The 12 crystals that contain sodium in the table come with their effective electron mass and band gap. These are PBE results from GPAW.

```
crystal     structure  electron mass (mₑ)  band gap (eV)
Na2PtC2         P-3m1                0.15           0.34
NaInGeS4         P6_3                0.20           1.06
NaBiSe2          R-3m                0.17           1.06
NaGe3P3        Pmc2_1                0.40           1.12
Na2BiSbO4          P1                0.47           1.28
Na3YZnSe4       P-43m                0.57           1.41
Na3CuO2          R-3c                0.82           1.68
NaO             P-62m                0.74           1.84
Na2ZnS2          Ibam                0.25           2.37
Rb3NaH4          Pmmm                0.49           2.38
Na3PH6O7           R3                0.48           4.60
NaBe2BO3F2        R32                1.95           5.73
```

The largest band gap in the table belongs to NaBe2BO3F2, at 5.73 eV. The smallest belongs to Na2PtC2, at 0.34 eV. The band gap tends to follow the effective electron mass. Higher values of one mostly come with higher values of the other. An example against the trend: Na3CuO2 has an effective electron mass of 0.82 mₑ, Na3PH6O7 one of 0.48 mₑ. The band gap of Na3CuO2 is 1.68 eV, which is smaller than 4.60 eV for Na3PH6O7. Averaged over the 5 crystals that contain oxygen, the band gap is 3.03 eV. For the rest it is 1.39 eV.